Here are 16 crystals that contain arsenic, each with its effective electron mass and formation energy. None of these numbers is measured. They come from PBE+D3(BJ) calculations that I ran in VASP.

\begin{tabular}{lrr}
\hline
crystal & electron mass (mₑ) & formation energy (eV/atom) \\
\hline
GaAs (zinc blende) & 0.025 & -0.309 \\
CaAsTe3 (R-3) & 0.317 & -0.510 \\
Al2SbAs (Pmc2\_1) & 0.167 & -0.218 \\
As4P3Br3 (Cm) & 0.282 & -0.107 \\
GaCuAsCl (I2\_12\_12\_1) & 0.096 & -0.226 \\
SbAsF6 (Pm) & 1.701 & -2.232 \\
Sb2AsPO8 (Pm) & 0.776 & -1.614 \\
As5P3O12 (P1) & 1.127 & -1.358 \\
As4S3O3 (C2) & 0.537 & -0.625 \\
As2Se3 (P2\_1/c) & 0.445 & -0.089 \\
AlB7As8 (Imm2) & 0.200 & 0.539 \\
Zn2AsI (R3m) & 0.089 & -0.307 \\
CuAsCl4 (C2/m) & 0.702 & -0.564 \\
AsSI (Pnma) & 0.244 & -0.365 \\
LaAsI6 (R3) & 1.507 & -1.155 \\
SbAsSeSI2 (P2\_1) & 0.299 & -0.424 \\
\hline
\end{tabular}

The formation energies range from -2.232 eV/atom for SbAsF6 up to 0.539 eV/atom for AlB7As8. The formation energy and the effective electron mass largely move against each other: the higher the one, the smaller the other, as a rule. The tendency does not hold for As2Se3 compared with GaAs. Although the formation energy of As2Se3 is higher (-0.089 eV/atom against -0.309 eV/atom), its effective electron mass, 0.445 mₑ, is larger than the 0.025 mₑ of GaAs. The 3 crystals that contain oxygen average -1.199 eV/atom in formation energy. The remaining ones average -0.459 eV/atom.